**Calculated mean nearest-neighbour distance, minimum optical phonon frequency and maximum zone-centre phonon frequency without LO shift of crystals that contain arsenic**

Calculations with vdW-DF-C09 in SIESTA gave the mean nearest-neighbour distance, minimum optical phonon frequency and maximum zone-centre phonon frequency without LO shift listed here for 13 crystals that contain arsenic.

| crystal | structure | mean nearest-neighbour distance (Å) | min. optical phonon at Γ (cm⁻¹) | max. phonon at Γ, no LO shift (cm⁻¹) |
|---|---|---|---|---|
| B2AsN | P-6m2 | 1.7690 | −306.87 | 1199.9 |
| LiAsBr4 | R-3m | 2.7437 | −54.12 | 271.9 |
| Ga2InSbAs2 | P3m1 | 2.5681 | 27.78 | 244.4 |
| In3Sb2As | Imm2 | 2.7175 | 35.07 | 212.6 |
| SrAuAs | P6_3/mmc | 2.8461 | 41.54 | 172.9 |
| AlIn3As4 | P-43m | 2.5534 | 45.37 | 329.2 |
| GaIn2As2P | Imm2 | 2.5340 | 46.76 | 316.1 |
| Zn2AsI | R3m | 2.4721 | 49.26 | 270.3 |
| Na4AsBr | I4/mmm | 3.0302 | 53.05 | 228.7 |
| GaInAs2 | P-4m2 | 2.5374 | 60.36 | 237.2 |
| Ga3AlAs4 | P-43m | 2.4741 | 67.35 | 355.7 |
| BiAs | R3m | 2.8558 | 100.22 | 149.7 |
| Mg3As2 | P-3m1 | 2.6848 | 112.35 | 291.6 |

The mean nearest-neighbour distance is largest for Na4AsBr (3.0302 Å) and smallest for B2AsN (1.7690 Å). Where the maximum zone-centre phonon frequency without LO shift is higher, the mean nearest-neighbour distance is mostly smaller.

Compare AlIn3As4 and Zn2AsI: the maximum zone-centre phonon frequency without LO shift is 329.2 cm⁻¹ for AlIn3As4 and 270.3 cm⁻¹ for Zn2AsI, while the mean nearest-neighbour distance is 2.5534 Å and 2.4721 Å. So the crystal with the higher maximum zone-centre phonon frequency without LO shift here has the larger mean nearest-neighbour distance. LiAsBr4 compared with GaInAs2 gives a second exception. Its maximum zone-centre phonon frequency without LO shift is higher (271.9 cm⁻¹ against 237.2 cm⁻¹), and its mean nearest-neighbour distance is nevertheless larger (2.7437 Å against 2.5374 Å). The phonon frequencies below follow the usual convention: a negative value marks an imaginary frequency, which means the structure is unstable in this form.